**Table of distance to the site's neighbours and change in volume per atom for point defects in crystals that contain silicon**

The following distance to the site's neighbours and change in volume per atom of 13 point defects in crystals that contain silicon come from calculations I ran in VASP 6.6.1 with SG4.

| crystal | crystal structure | defect | mean distance to neighbours (Å) | change in volume (%) |
|---|---|---|---|---|
| SrSiO3 | cubic perovskite | Sn-doped, cell of 40 atoms | 1.998 | 4.533 |
| SiC | P6_3mc | 16.7% Mo | 2.027 | 3.682 |
| Ca2SiO4 | I4/mmm | Ga-doped, cell of 35 atoms | 1.932 | 3.103 |
| FeSi | CsCl type | Sn-doped, cell of 32 atoms | 2.470 | 2.912 |
| Sc2Si2O7 | C2/m | Lu-doped, cell of 33 atoms | 2.228 | 1.307 |
| ZrSiO4 | I4_1/amd | Ge-doped, cell of 36 atoms | 1.732 | 1.279 |
| CdCu2SiS4 | Pmn2_1 | Ge-doped, cell of 32 atoms | 2.238 | 0.833 |
| Sr3SiO | Imma | Sn-doped, cell of 40 atoms | 3.595 | 0.796 |
| ZnCuAgSiTe4 | I-4 | Ga-doped, cell of 32 atoms | 2.621 | 0.238 |
| Nb3Si | Pm-3n | Ta-doped, cell of 32 atoms | 2.937 | 0.049 |
| MgCu2SiSe4 | Pmn2_1 | S-doped, cell of 32 atoms | 2.284 | -1.135 |
| NiSi | P2_13 | C-doped, cell of 32 atoms | 2.375 | -1.654 |
| Pt2Si | P-62m | 16.7% Ni | 2.698 | -2.873 |

Sn-doped Sr3SiO has the largest distance to the site's neighbours in the table, at 3.595 Å, and Ge-doped ZrSiO4 the smallest, at 1.732 Å. As a rule, a larger change in volume per atom goes with a smaller distance to the site's neighbours here, with some exceptions. The tendency does not hold for Sn-doped Sr3SiO and C-doped NiSi. Although Sn-doped Sr3SiO has the larger change in volume per atom, 0.796 % compared with -1.654 %, its distance to the site's neighbours of 3.595 Å is larger than the 2.375 Å of C-doped NiSi.